Data for crystals of space group Immm: Young's modulus, minimum optical phonon frequency and maximum zone-centre phonon frequency without LO shift

Below are 11 crystals of space group Immm with their Young's modulus, minimum optical phonon frequency and maximum zone-centre phonon frequency without LO shift. All values are calculated, with PET-OMat-S in UPET 0.3.1.

```
crystal    Young's modulus (GPa)  min. optical phonon at Γ (cm⁻¹)  max. phonon at Γ, no LO shift (cm⁻¹)
Cu3BrCl2                      29                           -47.88                                 172.7
ZnCd2NiF8                     72                            36.88                                 468.6
Al6Co2Pt                      96                            87.14                                 333.3
Ni4IrSi10                    113                            70.34                                 404.7
Zr3HfO8                      229                            47.93                                 753.0
Ti2NbVO8                     232                           -85.30                                 773.3
Pt4Ru                        242                            74.21                                 179.6
NiRu2                        329                           161.98                                 239.8
ZrHf4N5                      342                            96.30                                 512.4
HfTi2N3                      365                           145.68                                 568.5
WB4                          475                           359.80                                 812.2
```

Where the minimum optical phonon frequency is higher, the Young's modulus tends to be higher too. One deviation concerns Al6Co2Pt and Ti2NbVO8: with 87.14 cm⁻¹ against -85.30 cm⁻¹, Al6Co2Pt has the higher minimum optical phonon frequency, yet its Young's modulus, 96 GPa, is lower than the 232 GPa of Ti2NbVO8. The Young's modulus of WB4, 475 GPa, is the highest in the table, and that of Cu3BrCl2, 29 GPa, is the lowest. The phonon frequencies in this table include imaginary ones, which I have entered as negative values. Each of them indicates that the structure is not stable in the form shown.